## Crystals that contain carbon: effective hole mass and band gap

This table holds calculated effective hole mass and band gap for 11 crystals that contain carbon. The method is r2SCAN, the program VASP. Whether each of these crystals can actually be made is not shown by such calculations, and some are known only on paper.

```
crystal	structure	hole mass (mₑ)	band gap (eV)
SiCO4	I4_1md	2.08	5.864
Si7GeC8	Pm	0.65	2.491
Sr2SiCN4	C2/m	1.32	1.787
Si5GeC6	P3m1	0.59	2.110
Si14Ge4SnC	P1	0.22	0.536
SnP2H5CI3	Amm2	0.77	1.262
Al2InSi3C3N3	P31m	0.77	3.370
GeSiC2	P-4m2	0.40	1.797
LiBC	P6_3/mmc	0.56	1.089
Zr2CN4	P-3m1	2.57	2.334
Si4SnC5	Imm2	0.58	1.216
```

Crystals with a larger effective hole mass mostly have a larger band gap as well. Against this tendency, Sr2SiCN4 has a larger effective hole mass than Si7GeC8 (1.32 mₑ against 0.65 mₑ) and yet a smaller band gap (1.787 eV against 2.491 eV). Zr2CN4 has the largest effective hole mass, 2.57 mₑ, and Si14Ge4SnC the smallest, 0.22 mₑ.